The following table contains the effective electron mass and band gap of 17 crystals that contain oxygen. These values were obtained by calculation with LDA, run in SIESTA. Before these calculations, the structures had been relaxed using PBE.

| crystal | structure | electron mass (mₑ) | band gap (eV) |
|---|---|---|---|
| Na4VAlO6 | F222 | 3.182 | 1.582 |
| HfPbO3 | Cm | 1.391 | 1.529 |
| Li6TaNbO16 | C2 | 0.898 | 2.020 |
| SrTiAl2O6 | P4/mmm | 0.867 | 0.347 |
| ZrHfGe2O8 | I-4 | 0.782 | 3.700 |
| Ba2ZrTiO6 | P4/mmm | 0.589 | 2.100 |
| Mg4ScNbO8 | I-4 | 0.545 | 3.377 |
| Ba2CaHf3O9 | P4/mmm | 0.463 | 3.392 |
| Li2AlGaO4 | C2/m | 0.460 | 4.438 |
| TaPb2BiO6 | Fm-3m | 0.319 | 0.739 |
| Hf2SiGeO8 | Pmmm | 0.309 | 1.033 |
| K3Nb2SbO9 | P4/mmm | 0.290 | 0.486 |
| AlInO3 | C2/m | 0.279 | 2.163 |
| HfSnPb2O6 | P4/mmm | 0.274 | 2.292 |
| Ba2TiSnO6 | P4/mmm | 0.272 | 1.367 |
| SnSiO4 | I4_1md | 0.269 | 1.855 |
| SiGe3Sn4O16 | Pmm2 | 0.182 | 0.706 |

Across these crystals, the band gap varied without any evident pattern with respect to the effective electron mass. The largest band gap in the table was that of Li2AlGaO4 (4.438 eV), and the smallest was that of SrTiAl2O6 (0.347 eV). It is known that LDA tends to give band gaps below the measured values.